For 13 point defects in crystals that contain oxygen, the maximum atomic spin moment and maximum gap near the Fermi level were calculated with revPBE, using SIESTA 5.4.2, and are collected in the following table. The calculations were done on structures that had previously been relaxed with PBE.

```
crystal	crystal structure	defect	max. spin moment of an atom (μB)	max. gap near the Fermi level (eV)
ZrHf3O8	P-4m2	Ta-doped, cell of 48 atoms	0.69	3.871
LuYSi2O7	C2	4.76% N	0.66	3.514
La2Zr2O7	Fd-3m	Cl-doped, cell of 44 atoms	0.20	3.459
ScGaO3	R3c	Hg-doped, cell of 40 atoms	0.11	2.703
LaYNb2O8	C2	La-on-Nb antisite (site 2 of 2), cell of 24 atoms	0.45	2.614
SiO2	P6_322	As-doped, cell of 36 atoms	0.84	2.204
NbVO5	Cm	O vacancy (next to 2 Nb and 1 V), cell of 27 atoms	0.90	1.600
GaInO3	R-3	In vacancy, cell of 39 atoms	0.51	1.484
SrTiO3	R3m	Bi-doped, cell of 35 atoms	0.17	1.416
MgZnO2	P-4m2	Cu-doped, cell of 32 atoms	0.57	1.281
MgZn5O6	R3	Cu-doped, cell of 24 atoms	0.57	0.685
BiFeO3	R3c	Mn-doped, cell of 30 atoms	3.78	0.558
Li2IrReO6	R-3	Li vacancy, cell of 39 atoms	0.23	0.207
```

The maximum gap near the Fermi level is largest for Ta-doped ZrHf3O8 (3.871 eV) and smallest for the Li vacancy in Li2IrReO6 (0.207 eV). Within this table, the maximum gap near the Fermi level gives no clear indication of the maximum atomic spin moment.